A table of calculated formation energy and mean nearest-neighbour distance for crystals that contain indium

Using UPET 0.3.1 and PET-OMat-S+D3(BJ), we determined the formation energy and mean nearest-neighbour distance of 13 crystals that contain indium. The table summarizes these results.

```
crystal,structure,formation energy (eV/atom),mean nearest-neighbour distance (Å)
In5As3P2,C2,-0.1710,2.58
In2BiSbTe6,Cm,-0.2148,2.98
Al4GaIn3As2P6,Pm,-0.3474,2.42
In2TeSe,R3m,-0.3722,2.76
In2TeSe,Cm,-0.3778,2.73
Ga7InTe3Se5,P3m1,-0.4191,2.53
CuInS2,R3m,-0.4896,2.34
Zn2In2S5,P-3m1,-0.6277,2.53
GaInS2,R3m,-0.6303,2.45
GaInS2,P3m1,-0.6360,2.44
Sc3In2N5,Immm,-1.2012,2.25
Y2ScInN4,R3m,-1.4434,2.34
Sr2Al3InS8,Pm,-1.4642,2.38
```

Among these crystals, the mean nearest-neighbour distance was largest for In2BiSbTe6, with 2.98 Å, and smallest for Sc3In2N5, with 2.25 Å. Crystals with a higher formation energy mostly showed a larger mean nearest-neighbour distance as well. Against this tendency, the formation energy of Al4GaIn3As2P6 (-0.3474 eV/atom) exceeded that of Zn2In2S5 (-0.6277 eV/atom), while the mean nearest-neighbour distance of Al4GaIn3As2P6, at 2.42 Å, was smaller than that of Zn2In2S5, at 2.53 Å.